Listed below are 8 crystals that contain hafnium together with their minimum direct gap, effective electron mass and effective hole mass. The values come from WC calculations performed in GPAW. Before these calculations, all structures were relaxed with PBE. The mean atomic mass is not a calculated result but follows directly from the chemical formula.

| crystal | minimum direct gap (eV) | mean atomic mass (u) | electron mass (mₑ) | hole mass (mₑ) |
|---|---|---|---|---|
| HfSi2GeO8 (P2/m) | 1.84 | 36 | 0.6 | 1.6 |
| HfAl2GeO6 (P4/mmm) | 2.41 | 40 | 0.4 | 2.2 |
| Ca2ZrHfO6 (R3m) | 3.64 | 45 | 0.5 | 1.5 |
| HfAl2SnO6 (P4/mmm) | 2.17 | 45 | 0.5 | 0.4 |
| BaHfAl2O6 (P4/mmm) | 2.44 | 47 | 0.5 | 2.2 |
| MgHfO3 (C2/m) | 3.81 | 50 | 0.4 | 2.9 |
| HfSiC2 (P6_3mc) | 1.02 | 58 | 0.3 | 0.4 |
| HfTiPb2O6 (P4mm) | 2.05 | 74 | 0.8 | 0.5 |

Of all entries, HfTiPb2O6 shows the largest effective electron mass (0.8 mₑ). At the other end stands HfSiC2, with 0.3 mₑ. Comparing the effective electron mass with the minimum direct gap across the table reveals no consistent pattern.